Calculated mean nearest-neighbour distance, effective electron mass and density of crystals of three elements

Here we present mean nearest-neighbour distance, effective electron mass and density for 14 crystals of three elements, all calculated with RPBE in SIESTA.

\begin{tabular}{lrrr}
\hline
crystal & mean nearest-neighbour distance (Å) & electron mass (mₑ) & density (g/cm³) \\
\hline
WSnO5 (Pmn2\_1) & 1.9191 & 0.88 & 6.0 \\
SiCO4 (Cc) & 1.4353 & 0.72 & 2.7 \\
SnSiO4 (C222\_1) & 1.7160 & 0.62 & 3.4 \\
B2PN (P3m1) & 1.7081 & 0.43 & 3.1 \\
ScInO3 (R32) & 2.1384 & 0.35 & 5.3 \\
Al5As3P2 (R3m) & 2.4451 & 0.34 & 3.0 \\
NbGaC2 (P6\_3mc) & 2.0518 & 0.34 & 5.5 \\
B2PN (P-4m2) & 1.7497 & 0.31 & 3.1 \\
AlGaO3 (R3m) & 1.9181 & 0.29 & 4.8 \\
PbZrO3 (cubic perovskite) & 2.2811 & 0.29 & 7.7 \\
ZrSn3S8 (R-3m) & 2.6220 & 0.19 & 3.8 \\
Al2SbAs (P-4m2) & 2.5835 & 0.11 & 3.8 \\
Al3Sb2As (Imm2) & 2.5895 & 0.09 & 3.9 \\
AlIn3N4 (Cm) & 2.0588 & 0.06 & 5.9 \\
\hline
\end{tabular}

The effective electron mass is largest for WSnO5 (0.88 mₑ) and smallest for AlIn3N4 (0.06 mₑ). Crystals with a larger mean nearest-neighbour distance tend to have a smaller effective electron mass. Compare ScInO3 and AlGaO3: the mean nearest-neighbour distance is larger for ScInO3 (2.1384 Å against 1.9181 Å), while the effective electron mass of ScInO3 is larger (0.35 mₑ against 0.29 mₑ). Another counterexample comes from WSnO5 and B2PN (P3m1). Although WSnO5 shows the larger mean nearest-neighbour distance of the two, at 1.9191 Å against 1.7081 Å, its effective electron mass is larger, with 0.88 mₑ for WSnO5 and 0.43 mₑ for B2PN (P3m1). A similar mean nearest-neighbour distance does not mean a similar effective electron mass: WSnO5 and AlGaO3 have 1.9191 Å and 1.9181 Å, but 0.88 mₑ and 0.29 mₑ. Calculations with RPBE typically overestimate volumes slightly, so the densities are slightly underestimated.